The table listed the density, volume per atom and lattice parameter c of 10 crystals of space group C222 that contain sulfur, calculated with r2SCAN in VASP.

| crystal | density (g/cm³) | volume per atom (Å³) | c (Å) |
|---|---|---|---|
| Hg6Te4SeS | 7.7 | 32.89 | 6.428 |
| Cd6Te4SeS | 5.5 | 32.37 | 6.393 |
| Mg6Te4SeS | 3.5 | 30.26 | 6.259 |
| Zn6Te4SeS | 5.4 | 25.93 | 5.937 |
| ZrHfSn2S8 | 4.1 | 25.61 | 7.076 |
| Zr3HfS8 | 4.1 | 23.90 | 7.163 |
| Ge2BiSb3S8 | 4.9 | 23.44 | 7.765 |
| Zr2HfTiS8 | 4.0 | 23.00 | 7.080 |
| ZrHfTi2S8 | 3.9 | 22.07 | 7.006 |
| ZrTi3S8 | 3.2 | 21.11 | 6.927 |

No crystal in the table exceeded Hg6Te4SeS in volume per atom, which came to 32.89 Å³, and none fell below ZrTi3S8, at 21.11 Å³. The crystals with the higher density generally also had the larger volume per atom. Not every crystal followed this tendency. Ge2BiSb3S8, with a density of 4.9 g/cm³, had a higher density than Mg6Te4SeS (3.5 g/cm³), yet its volume per atom of 23.44 Å³ was smaller than the 30.26 Å³ of Mg6Te4SeS. For the densities, the mean atomic mass (in u) was divided by the volume per atom (in Å³), and the result was multiplied by 1.6605 to convert it to g/cm³.

Whether every one of these crystals can be made was not shown by these calculations. Some of them exist only on paper.